## Comparing transverse speed of sound and elastic constant C12 in crystals of space group P-62m

The table below lists the transverse speed of sound and elastic constant C12 of 10 crystals of space group P-62m. All values were calculated with PET-OMat-S in UPET.

| crystal | transverse speed of sound (km/s) | C12 (GPa) |
|---|---|---|
| Cs5AgSe3 | 0.72 | 18 |
| PdPtSi | 2.05 | 189 |
| Ta6Si2Ge | 2.51 | 141 |
| ZrHfAl2Ni2 | 2.77 | 73 |
| Y3TiO6 | 2.78 | 87 |
| VIrSi | 2.81 | 146 |
| RuMoSi | 3.42 | 159 |
| ZrTiSi | 3.67 | 81 |
| MnFeP | 3.80 | 92 |
| VCoSi | 3.96 | 115 |

Of all the crystals in the table, PdPtSi has the highest elastic constant C12, at 189 GPa, and Cs5AgSe3 has the lowest elastic constant C12, at 18 GPa. It is natural to ask whether the transverse speed of sound and the elastic constant C12 are linked. For the crystals in this table, there is no clear sign that they are. For ZrHfAl2Ni2 the transverse speed of sound is 2.77 km/s, and for VIrSi it is 2.81 km/s, which is very close. The elastic constant C12 of the two is not close at all: 73 GPa compared with 146 GPa.